## Computed band gap and formation energy for a set of crystals of space group Fdd2

The following table gathers calculated values of the band gap and formation energy for 10 crystals of space group Fdd2. All of them come from PBEsol calculations carried out in VASP 6.6.1.

```
crystal   band gap (eV)  formation energy (eV/atom)
CaSbBr             0.00                       −0.89
TiAl3WSn           0.00                        0.04
Sr3Bi4             0.00                       −0.74
Nb3AsP2            0.00                       −0.97
Sr3Sb4             0.16                       −0.84
Sr3As4             0.52                       −0.96
Ca3P4              0.70                       −1.00
Sb2Se5             1.00                       −0.04
ZnPCN              1.55                        0.24
Cs2Te              1.87                       −0.97
```

The formation energy is highest for ZnPCN (0.24 eV/atom) and lowest for Ca3P4 (−1.00 eV/atom). In this table, the formation energy and the band gap show no clear relation to each other. Although Sr3As4 and Cs2Te share nearly the same formation energy (−0.96 eV/atom versus −0.97 eV/atom), they differ clearly in band gap, at 0.52 eV and 1.87 eV. Newcomers should be aware that PBEsol usually gives band gaps that are smaller than measured values.